For 18 crystals that contain mercury, the mean nearest-neighbour distance and Debye temperature were calculated with SevenNet-l3i5, using SevenNet, and the results are collected in the table.

```
crystal             mean nearest-neighbour distance (Å)  elastic Debye temperature (K)
Zn2Hg2Te3S (Pmm2)                                 2.610                         165.61
Cd3HgTe2S2 (Cm)                                   2.657                         154.60
MgCd2Hg3O6 (Cm)                                   2.159                         179.05
Cd2HgO3 (Cm)                                      2.226                         181.96
Mg2ZnHgO4 (P4mm)                                  2.097                         329.24
MgZnHg2Se4 (C2)                                   2.595                         176.16
Zn2Hg2SeS3 (P3m1)                                 2.458                         191.88
Hg5TeSe2S2 (Imm2)                                 2.657                         140.19
Lu4MgHgS8 (F-43m)                                 2.583                         234.45
MgZn4HgO6 (Cm)                                    2.014                         315.89
ZnCd4HgTe3Se3 (Cm)                                2.698                         154.64
Cd3HgTeS3 (Cm)                                    2.611                         171.16
HgS (wurtzite)                                    2.600                         153.13
ZnHgTeSe (P3m1)                                   2.598                         158.84
Mg4Hg2TeSe5 (P3m1)                                2.652                         186.52
Zn2Hg2Se3S (Pm)                                   2.494                         180.60
ZnCdHgSe3 (Imm2)                                  2.600                         176.05
Zn2Hg2TeSe2S (R3m)                                2.536                         171.10
```

The mean nearest-neighbour distance spans from 2.014 Å for MgZn4HgO6 to 2.698 Å for ZnCd4HgTe3Se3. The Debye temperature and the mean nearest-neighbour distance move mostly in opposite directions: a higher Debye temperature usually goes with a smaller mean nearest-neighbour distance.

Compare Mg4Hg2TeSe5 with Zn2Hg2TeSe2S: although Mg4Hg2TeSe5 has the higher Debye temperature, 186.52 K as opposed to 171.10 K, its mean nearest-neighbour distance (2.652 Å) is larger than that of Zn2Hg2TeSe2S (2.536 Å). Close agreement in Debye temperature between MgCd2Hg3O6 and MgZnHg2Se4, at 179.05 K and 176.16 K, is not matched in mean nearest-neighbour distance, which comes to 2.159 Å and 2.595 Å respectively.